We calculated the minimum direct gap and mean nearest-neighbour distance for 13 crystals of space group P3m1 that contain selenium with PBE in Quantum ESPRESSO. The results are given in the table.

| crystal | minimum direct gap (eV) | mean nearest-neighbour distance (Å) |
|---|---|---|
| MgCd5Se3S3 | 0.79 | 2.58 |
| LiSbTeSe | 0.98 | 2.91 |
| HgPbSe2 | 0.53 | 2.77 |
| ZnBeSe2 | 2.12 | 2.31 |
| ZnCd2Se3 | 0.52 | 2.58 |
| Ge3TeSeS | 0.60 | 2.69 |
| Be3Cd3Se5S | 0.92 | 2.35 |
| MgCd2Se3 | 0.93 | 2.64 |
| BaZnSe2 | 0.99 | 2.65 |
| ZnCd2PbSe4 | 0.94 | 2.64 |
| Zn3Cd3Se2S4 | 0.67 | 2.45 |
| MgHgSe2 | 0.23 | 2.64 |
| Na2Li2Se3S | 0.47 | 2.63 |

The minimum direct gap did not follow the mean nearest-neighbour distance in any clear way here. With a mean nearest-neighbour distance of 2.65 Å, BaZnSe2 was close to MgHgSe2 at 2.64 Å. Their minimum direct gaps, however, were clearly apart, at 0.99 eV and 0.23 eV.